**Formation energies results for crystals that contain antimony**

Calculations with PBE in GPAW 26.7.0 were carried out for 10 crystals that contain antimony. The table lists the resulting formation energies. The mean atomic mass listed was obtained from the formula of each crystal.

| crystal | structure | formation energy (eV/atom) | mean atomic mass (u) |
|---|---|---|---|
| Cd3HgSb4S8Cl4 | Pm | -0.545 | 71.16 |
| AlGaIn2SbAs3 | Cm | -0.265 | 84.11 |
| Ga2In2Sb3As | Pmm2 | -0.160 | 101.16 |
| AlIn3Sb3As | Pmm2 | -0.160 | 101.46 |
| AlGaIn3Sb5 | Cm | -0.140 | 105.00 |
| GaIn2Sb3 | Imm2 | -0.140 | 110.77 |
| In6Bi5Sb | Pmm2 | -0.008 | 154.63 |
| Ag8SbAs3 | Amm2 | 0.112 | 100.79 |
| HfFe2SnSb | I4mm | 0.134 | 106.13 |
| WBiSb | Pmn2_1 | 0.559 | 171.53 |

In most cases, the crystals with the higher formation energy also showed the higher mean atomic mass. Against the tendency, Ag8SbAs3 shows a higher formation energy than AlGaIn3Sb5 (0.112 eV/atom vs. -0.140 eV/atom), while its mean atomic mass is lower (100.79 u vs. 105.00 u).